Below are 9 tungsten vacancies with their maximum shift of a host atom, defect formation energy, outward shift of the neighbours and density of states near the Fermi level. The values come from r2SCAN calculations in VASP.

| crystal | crystal structure | defect | max. shift of a host atom (Å) | defect formation energy (eV) | mean outward shift of neighbours (Å) | DOS within 0.4 eV of the Fermi level (states/eV per atom) |
|---|---|---|---|---|---|---|
| TaWO4 | Cmmm | W vacancy, cell of 23 atoms | 0.26 | 0.3 | 0.2 | 0.26 |
| TaW2C3 | P-6m2 | W vacancy, cell of 23 atoms | 0.13 | 6.0 | 0.1 | 0.35 |
| ZrWC | P3m1 | W vacancy, cell of 26 atoms | 0.08 | 3.8 | 0.1 | 0.46 |
| WN | WC type | W vacancy, cell of 35 atoms | 0.16 | -3.4 | 0.1 | 0.41 |
| NbWC2 | P-6m2 | W vacancy, cell of 31 atoms | 0.14 | 2.4 | 0.0 | 0.28 |
| WMo3N4 | P-3m1 | W vacancy, cell of 31 atoms | 0.11 | -0.9 | 0.0 | 0.37 |
| TiNbW2Si4 | Pmm2 | W vacancy (next to 6 Si, 4 Ti and 2 W), cell of 31 atoms | 0.15 | 1.5 | 0.0 | 0.49 |
| Nb2W3 | I4/mmm | W vacancy (next to 8 W), cell of 24 atoms | 0.04 | 4.8 | 0.0 | 0.72 |
| NbW4 | I4/mmm | W vacancy (next to 4 Nb and 4 W), cell of 24 atoms | 0.06 | 3.7 | 0.0 | 0.50 |

There is a general tendency for the maximum shift of a host atom to decrease as the density of states near the Fermi level increases. The tendency does not hold for the W vacancy in TiNbW2Si4 and the W vacancy in WMo3N4. Although the W vacancy in TiNbW2Si4 has the higher density of states near the Fermi level of the two (0.49 states/eV per atom, 0.37 states/eV per atom), its maximum shift of a host atom of 0.15 Å is larger than the 0.11 Å of the W vacancy in WMo3N4. The largest maximum shift of a host atom belongs to the W vacancy in TaWO4 (0.26 Å) and the smallest to the W vacancy in Nb2W3 (0.04 Å).